## Films that contain niobium compared by mean nearest-neighbour distance and surface energy

The table lists mean nearest-neighbour distance and surface energy for 16 films that contain niobium, calculated with PET-OMat-S in UPET.

```
crystal	crystal structure	film	mean nearest-neighbour distance (Å)	surface energy (J/m²)
Ti4NbN5(001)	Immm	15.2 Å	2.0720	2.497
NbSiC2(11-20)	R3m	8.0 Å	1.9144	1.732
NbW2SiGe5(010)	Cm	4.7 Å	2.6093	1.437
TaNbP4(010)	Cm	8.1 Å	2.4259	1.687
NbW2(10-10)	P-3m1	7.8 Å	2.6078	3.273
NbAlNi2(110)	Heusler	6.3 Å	2.5166	1.904
NbAl(11-20)	WC type	5.9 Å	2.7548	1.692
NbVC2(11-20)	P-6m2	6.1 Å	1.9162	2.734
Nb7Ru(100)	I4/mmm	9.1 Å	2.7446	2.189
Nb2CS(11-20)	P6_3/mmc	6.5 Å	2.2456	1.835
NbSi2(001)	I4/mmm	4.1 Å	2.5511	1.800
NbGe2(11-20)	P6_222	5.8 Å	2.6481	1.509
TaNb3(110)	Fm-3m	11.6 Å	2.7926	2.037
NbMo(010)	Cmmm	18.2 Å	2.7565	2.381
Ta2NbC3(010)	Immm	6.7 Å	2.1816	1.211
NbVN2(110)	Cmc2_1	3.9 Å	2.0235	2.504
```

In this table, the mean nearest-neighbour distance and the surface energy are not related in any clear way. Compare NbW2SiGe5(010) and NbW2(10-10). Their mean nearest-neighbour distances are nearly equal (2.6093 Å against 2.6078 Å), yet the surface energy of NbW2SiGe5(010) is 1.437 J/m² and that of NbW2(10-10) is 3.273 J/m².